**Crystals that contain magnesium: formation energy and effective hole mass**

The table below lists formation energy and effective hole mass for 9 crystals that contain magnesium. All values were calculated at the PBEsol level with GPAW.

```
crystal            formation energy (eV/atom)  hole mass (mₑ)
Mg3ZnSi4O12 (C2)                        −2.68            4.38
Mg5ZnO6 (C2/m)                          −2.54            1.68
Mg3H2Cl4 (I4/mmm)                       −1.21            0.87
MgZnSe2 (Fd-3m)                         −0.81            0.53
Mg3ZnCd2Se6 (P1)                        −0.90            0.39
Mg4Pb4SeS7 (Cm)                         −0.86            0.37
Mg2Zn2CdTe5 (Pm)                        −0.54            0.30
MgGeP2 (I-42d)                          −0.30            0.27
CaMgPb2P4 (I-4)                         −0.14            0.25
```

There is a tendency for the formation energy to be lower in crystals whose effective hole mass is larger, with some exceptions. A counterexample is MgZnSe2 against Mg3ZnCd2Se6: its effective hole mass is larger (0.53 mₑ against 0.39 mₑ), but its formation energy of −0.81 eV/atom is higher than the −0.90 eV/atom of Mg3ZnCd2Se6. The effective hole mass ranges from 0.25 mₑ for CaMgPb2P4 to 4.38 mₑ for Mg3ZnSi4O12.